# Crystals of space group R3m: calculated mean nearest-neighbour distance, shear modulus and formation energy

We computed the mean nearest-neighbour distance, shear modulus and formation energy of 14 crystals of space group R3m with PET-OMat-S in UPET. The values are listed below.

| crystal | mean nearest-neighbour distance (Å) | shear modulus (GPa) | formation energy (eV/atom) |
|---|---|---|---|
| Cd6HgTe7 | 2.8703 | 12.7 | -0.418 |
| MgZnSe2 | 2.5111 | 20.4 | -0.968 |
| Sn4Se7S | 2.7087 | 22.0 | -0.348 |
| Ga2In2SbAs3 | 2.5837 | 23.8 | -0.188 |
| In4As2PN | 2.4673 | 26.1 | -0.017 |
| GeSn2C | 2.3472 | 29.9 | 0.636 |
| Ga4B3Sb7 | 2.4462 | 33.7 | 0.242 |
| Ga5B2N7 | 1.7878 | 38.8 | -0.422 |
| CoPtRu2Si8 | 2.3906 | 39.2 | -0.377 |
| Al7As3P4 | 2.4048 | 43.3 | -0.556 |
| Co3Ge2SeS | 2.2867 | 53.4 | -0.194 |
| LiFe3Co3SiGe3 | 2.3888 | 74.5 | -0.234 |
| ScAl2InN4 | 2.1497 | 126.4 | -0.934 |
| Zr2Ti5C3N4 | 2.1782 | 156.4 | -1.371 |

At the two ends of the range in shear modulus are Zr2Ti5C3N4, with 156.4 GPa, and Cd6HgTe7, with 12.7 GPa. In most cases, a higher shear modulus goes together with a smaller mean nearest-neighbour distance. LiFe3Co3SiGe3 is an exception to this trend: its shear modulus is higher than that of Ga5B2N7 (74.5 GPa against 38.8 GPa), yet its mean nearest-neighbour distance is larger (2.3888 Å against 1.7878 Å). Al7As3P4 and GeSn2C are likewise an exception, since Al7As3P4 has the higher shear modulus, 43.3 GPa compared with 29.9 GPa, but a mean nearest-neighbour distance that is larger: 2.4048 Å compared with 2.3472 Å. Ga5B2N7 and CoPtRu2Si8 have nearly the same shear modulus (38.8 GPa and 39.2 GPa), but their mean nearest-neighbour distance differs clearly: 1.7878 Å for Ga5B2N7 and 2.3906 Å for CoPtRu2Si8.